For this report I calculated the effective electron mass and band gap of 11 crystals that contain aluminium, using GLLB-SC in GPAW, and the results are gathered in the table below. The crystal structures had already been relaxed with PBE before these calculations were done. It should be said that the mean atomic mass is taken from the formula and is not an output of the calculations.

```
crystal,structure,electron mass (mₑ),mean atomic mass (u),band gap (eV)
AlTlH4,I4/mcm,0.31,39.2,1.253
ScAlGaInN4,Cm,0.22,39.1,3.103
AlGa2N3,P3m1,0.22,34.7,3.586
YAl4BN6,P3m1,0.47,24.3,4.272
Al2GaN3,P6_3mc,0.27,27.6,4.800
AlGa3O6,Cm,0.32,33.2,4.857
ScAl2N3,Cm,0.33,23.5,5.854
Al5BN6,P3m1,0.35,19.1,5.988
Cs2Al2SO3,R-3m,0.39,50.0,6.590
Al2O3,R-3c,0.42,20.4,9.238
K2NaAlF6,Fm-3m,0.61,24.2,12.768
```

The data suggest that the band gap tends to increase with the effective electron mass, even if not every crystal follows this. YAl4BN6 goes against this. Its effective electron mass is larger than that of ScAl2N3 (0.47 mₑ against 0.33 mₑ), yet its band gap is smaller (4.272 eV against 5.854 eV). Another case that does not fit is AlTlH4 against AlGa2N3. Although AlTlH4 has the larger effective electron mass, at 0.31 mₑ rather than 0.22 mₑ, its band gap of 1.253 eV is smaller than the 3.586 eV calculated for AlGa2N3. If the table is split into the 4 crystals that contain gallium and the remainder, the mean effective electron mass is 0.26 mₑ for the first group and 0.41 mₑ for the second.